Computed density and lattice parameter a across crystals with the bcc structure

Here we look at 9 crystals with the bcc structure. Their density and lattice parameter a were calculated in VASP 6.6.1 with PBE+D3(BJ), and the table below shows the results.

| crystal | density (g/cm³) | a (Å) |
|---|---|---|
| Cu | 9.26 | 2.8348 |
| Os | 21.79 | 3.0724 |
| W | 19.32 | 3.1631 |
| Ga | 6.35 | 3.3168 |
| Zr | 6.97 | 3.5154 |
| Sn | 7.51 | 3.7447 |
| Bi | 11.54 | 3.9181 |
| Na | 1.12 | 4.0788 |
| Cs | 2.01 | 6.0298 |

As for the lattice parameter a, the two ends of the range are marked by Cs with 6.0298 Å and by Cu with 2.8348 Å. As a rule, though not without exceptions, the crystals whose lattice parameter a is larger are those whose density is lower. Not every pair follows the trend. Compare Bi and Ga: the lattice parameter a is 3.9181 Å for Bi and 3.3168 Å for Ga, while the density is 11.54 g/cm³ and 6.35 g/cm³, so here the density is higher for the crystal whose lattice parameter a is larger.